Using VASP 6.6.1 at the HSE06 level, we computed the minimum direct gap and ionisation energy of 12 films that contain zinc. The table collects these results. We did not relax the structures again, since they had already been relaxed with PBEsol.

```
crystal            crystal structure                     film  minimum direct gap (eV)  ionisation energy (eV)
MgZnO2(11-20)                   P3m1                    9.8 Å                     3.77                    6.91
MgZn2CdS4(11-20)                 R3m                    9.8 Å                     3.43                    6.71
Zn3Cd2SeS4(11-20)                R3m                    7.9 Å                     3.00                    6.60
ZnHgS2(11-20)                      –    8 Å, S at the surface                     2.43                    6.48
Mg5Zn5Te6Se4(110)                  –  11 Å, Se at the surface                     2.61                    6.06
Zn2CdTe2Se(11-20)               P3m1                    4.3 Å                     3.14                    6.05
ZnHgSe2(100)                       –  11 Å, Se at the surface                     1.75                    6.04
Zn2TeS(11-20)                   P3m1                    8.1 Å                     2.97                    5.99
ZnCdTe2(110)                   I-42d                    8.9 Å                     2.48                    5.72
ZnTe(110)                zinc blende                   10.7 Å                     2.62                    5.65
Zn3TeSe2(10-10)                    –  10 Å, Te at the surface                     2.09                    5.32
BaZnAsF(100)                  P4/nmm                    8.4 Å                     1.78                    4.01
```

No crystal in the table exceeds MgZnO2(11-20) in ionisation energy (6.91 eV), and none falls below BaZnAsF(100) (4.01 eV). In most cases, the crystal with the higher ionisation energy also has the larger minimum direct gap. The tendency does not hold for ZnHgS2(11-20) and Zn2TeS(11-20). The ionisation energy of ZnHgS2(11-20) is higher, 6.48 eV against 5.99 eV, but its minimum direct gap, 2.43 eV, is smaller than that of Zn2TeS(11-20), 2.97 eV. Although Zn2CdTe2Se(11-20) and ZnHgSe2(100) agree closely in ionisation energy (6.05 eV and 6.04 eV), the minimum direct gap of Zn2CdTe2Se(11-20) is 3.14 eV and that of ZnHgSe2(100) is 1.75 eV.